# On the surface energy, minimum direct gap, electron affinity and ionisation energy of films that contain oxygen

The following table gives the surface energy, minimum direct gap, electron affinity and ionisation energy of 10 films that contain oxygen. Every value in it was calculated with PBE in CP2K.

| crystal | crystal structure | film | surface energy (J/m²) | minimum direct gap (eV) | electron affinity (eV) | ionisation energy (eV) |
|---|---|---|---|---|---|---|
| Li2TaNbO6(010) | Amm2 | 6.6 Å | 0.2 | 3.90 | 4.0 | 7.94 |
| V2Tl4O7(10-10) | P-3m1 | 5.3 Å | 0.2 | 2.60 | 3.2 | 5.77 |
| CaMoO4(001) | I4_1/a | 11.6 Å | 0.4 | 3.17 | 4.4 | 7.54 |
| SiO2(100) | P4_12_12 | 7.6 Å | 0.6 | 5.46 | 2.6 | 8.01 |
| LuTaO4(010) | Pc | 10.2 Å | 0.6 | 4.61 | 2.5 | 7.07 |
| Mg2Zn3O5(100) | C2/m | 3.4 Å | 0.9 | 1.91 | 4.2 | 5.00 |
| HfSnO4(010) | Cmmm | 6.9 Å | 1.0 | 2.44 | 5.2 | 7.64 |
| ZrO2(100) | Pca2_1 | 5.3 Å | 1.0 | 3.80 | 3.4 | 7.24 |
| In2O3(0001) | R-3c | 9.8 Å | 1.1 | 1.32 | 5.2 | 6.53 |
| HfTiO4(100) | P2_1 | 14.8 Å | 1.2 | 2.38 | 4.9 | 7.28 |

As a rough rule, the larger the electron affinity, the smaller the minimum direct gap, with some exceptions. Not every pair fits. For Li2TaNbO6(010) and V2Tl4O7(10-10) the electron affinity is 4.0 eV and 3.2 eV, the minimum direct gap 3.90 eV and 2.60 eV, so Li2TaNbO6(010) has the larger minimum direct gap in spite of its larger electron affinity. Likewise, HfSnO4(010) has a larger electron affinity than Mg2Zn3O5(100), at 5.2 eV compared with 4.2 eV, while its minimum direct gap, 2.44 eV, is larger than that of Mg2Zn3O5(100), which is 1.91 eV.